### The mean nearest-neighbour distance and formation energy of crystals of space group P3m1 that contain nitrogen

Calculations with SevenNet-0 in SevenNet give the mean nearest-neighbour distance and formation energy of the 9 crystals of space group P3m1 that contain nitrogen collected in the table. The mean atomic mass needs no calculation of this kind, since it follows from the formula alone.

| crystal | mean atomic mass (u) | mean nearest-neighbour distance (Å) | formation energy (eV/atom) |
|---|---|---|---|
| Al3AsN2 | 30.65 | 1.983 | -0.825 |
| In3P2N | 70.07 | 2.367 | 0.029 |
| InAlN2 | 42.45 | 1.977 | -0.578 |
| HfNb2V3N6 | 50.10 | 2.114 | -1.069 |
| Sc2Al5BN8 | 21.73 | 1.865 | -1.281 |
| In3BN4 | 51.41 | 1.948 | 0.185 |
| InBPN | 42.65 | 1.814 | -0.151 |
| AlBPN | 20.69 | 1.777 | -0.677 |
| GaBPN | 31.38 | 1.791 | -0.326 |

As a rule, though not always, the crystals whose mean atomic mass is higher are also those whose formation energy is higher. Compare HfNb2V3N6 with GaBPN. The mean atomic mass of HfNb2V3N6 is 50.10 u, that of GaBPN 31.38 u, and yet the formation energy of HfNb2V3N6 (-1.069 eV/atom) is lower than that of GaBPN (-0.326 eV/atom). The highest formation energy in the table belongs to In3BN4, at 0.185 eV/atom, and the lowest to Sc2Al5BN8, at -1.281 eV/atom. In the series AlBPN -0.677 eV/atom, GaBPN -0.326 eV/atom, InBPN -0.151 eV/atom, only one element changes, moving down its group, and the formation energy rises at each step.

These calculations cannot tell us whether every crystal listed can be made in practice, and several exist only on paper.